For 8 crystals of space group P2_1 that contain nickel, the lattice parameter b and lattice parameter a were calculated at the PBE level in GPAW 26.7.0. The results are tabulated below.

| crystal | b (Å) | a (Å) |
|---|---|---|
| InNiCuSb | 5.1635 | 6.7199 |
| NiPdPt2Ge4 | 6.1335 | 5.6857 |
| Ni2SiGe | 4.5458 | 4.6554 |
| Al2CoNi | 4.6117 | 4.6180 |
| CoNiSiGe | 4.5885 | 4.5647 |
| FeNiSiGe | 4.6023 | 4.5492 |
| FeNiSi2 | 4.4871 | 4.4642 |
| Co3NiSi4 | 4.4585 | 4.4528 |

The upper end of the lattice parameter b range was 6.1335 Å, for NiPdPt2Ge4. The lower end was 4.4585 Å, for Co3NiSi4. In most cases, the crystals with the larger lattice parameter b also showed the larger lattice parameter a. Against the tendency, FeNiSiGe shows a larger lattice parameter b than Ni2SiGe (4.6023 Å vs. 4.5458 Å), while its lattice parameter a is smaller (4.5492 Å vs. 4.6554 Å).